### Exercise: minimum optical phonon frequency, formation energy and elastic constant C44 for a set of crystals that contain tungsten

Consider the following 6 crystals that contain tungsten. Their minimum optical phonon frequency, formation energy and elastic constant C44 were calculated using MACE 0.3.16 at the MACE-MPA-0 level, and the results are given in the table.

| crystal | structure | min. optical phonon at Γ (cm⁻¹) | formation energy (eV/atom) | C44 (GPa) |
|---|---|---|---|---|
| VWN2 | P4/mmm | -155.21 | -0.50 | 10.72 |
| Nb3W2Si3 | P6_3/mcm | 70.55 | -0.43 | 57.82 |
| AgW3 | R-3m | -29.49 | 0.47 | 51.53 |
| TaWMoN3 | R3 | 92.57 | -0.53 | 175.83 |
| W4Mo3 | I4mm | 27.33 | 0.36 | 34.95 |
| CrWN | P4/nmm | 54.68 | -0.22 | 45.09 |

Crystals with a higher minimum optical phonon frequency tend, on the whole, to have a higher elastic constant C44 as well. Compare W4Mo3 with AgW3. The minimum optical phonon frequency of W4Mo3 is higher (27.33 cm⁻¹ against -29.49 cm⁻¹), while its elastic constant C44 is lower (34.95 GPa against 51.53 GPa). Looking down the elastic constant C44 column, the values run from 10.72 GPa for VWN2 up to 175.83 GPa for TaWMoN3.

Look first at the sign of each phonon frequency in the table. A minus sign marks an imaginary frequency, and one such frequency is enough to show that the structure is not stable in this form.